### A table of maximum shift of a host atom and outward shift of the neighbours for carbon vacancies in crystals that contain carbon

We used UPET with PET-OMat-S to calculate the maximum shift of a host atom and outward shift of the neighbours of 14 carbon vacancies in crystals that contain carbon. The table shows what came out.

```
crystal      crystal structure                                               defect  max. shift of a host atom (Å)  mean outward shift of neighbours (Å)
Ge4SnC                    P3m1                          C vacancy, cell of 23 atoms                          1.374                                  -1.4
HfTi2CN2                  Imm2                          C vacancy, cell of 29 atoms                          0.149                                   0.1
ZrTa2C3                  P-3m1  C vacancy (next to 3 Ta and 3 Zr), cell of 23 atoms                          0.078                                   0.1
Ti2Ta2NbVC6               Amm2            C vacancy (site 2 of 6), cell of 23 atoms                          0.139                                   0.1
Hf2Ti4C3N3                  Cm            C vacancy (site 3 of 3), cell of 23 atoms                          0.107                                   0.1
Ta3CN2                     R32                          C vacancy, cell of 23 atoms                          0.024                                   0.0
Si5C                     P-6m2                          C vacancy, cell of 35 atoms                          1.583                                  -0.2
Si8GeC3                     Cm            C vacancy (site 2 of 3), cell of 35 atoms                          0.644                                   0.5
Zr2SeC                    R-3m                          C vacancy, cell of 27 atoms                          0.080                                   0.1
TiC                   P6_3/mmc                          C vacancy, cell of 31 atoms                          0.078                                   0.1
Ti2CN                     R-3m                          C vacancy, cell of 27 atoms                          0.103                                   0.1
Si3C5                    P-43m            C vacancy (next to 4 C), cell of 31 atoms                          0.425                                   0.4
C                     P6_3/mmc                          C vacancy, cell of 47 atoms                          0.124                                   0.1
SiC                   wurtzite                          C vacancy, cell of 35 atoms                          0.056                                   0.1
```

The largest maximum shift of a host atom we found belongs to the C vacancy in Si5C, at 1.583 Å. The smallest belongs to the C vacancy in Ta3CN2, at 0.024 Å. For these crystals, the outward shift of the neighbours does not follow the maximum shift of a host atom in any obvious way. We split the table into the 4 crystals that contain silicon and the others. The mean maximum shift of a host atom is 0.677 Å for the first group and 0.226 Å for the second.